### Results for crystals of space group I-42d: elastic constant C11 and shear modulus

The following table gives 10 crystals of space group I-42d together with their elastic constant C11 and shear modulus, as obtained from MACE-MPA-0 calculations run in MACE 0.3.16. The mean atomic mass, by contrast, is not a result of the calculations. It can be found from the formula.

```
crystal,C11 (GPa),mean atomic mass (u),shear modulus (GPa)
Ga2GeSe,61.11,72.76,17.4
Al2CO,211.78,20.49,84.3
CoCl2,11.73,43.28,4.4
MgCdS2,63.60,50.21,16.4
Ga2SiSe,77.69,61.63,23.1
ZnCdTe2,52.48,108.25,15.9
GeS2,43.08,45.58,14.6
BeCuO2,220.60,26.14,52.0
CuSnP2,80.06,61.05,23.0
CuSnAs2,77.18,83.02,20.2
```

The elastic constant C11 ranges from 11.73 GPa for CoCl2 up to 220.60 GPa for BeCuO2. A higher elastic constant C11 and a higher shear modulus tend to go together in these crystals, even if not every crystal fits the pattern. Not every pair follows this pattern. Compare MgCdS2 and Ga2GeSe: MgCdS2 has the higher elastic constant C11, 63.60 GPa to 61.11 GPa, and still its shear modulus, 16.4 GPa, is lower than the 17.4 GPa of Ga2GeSe.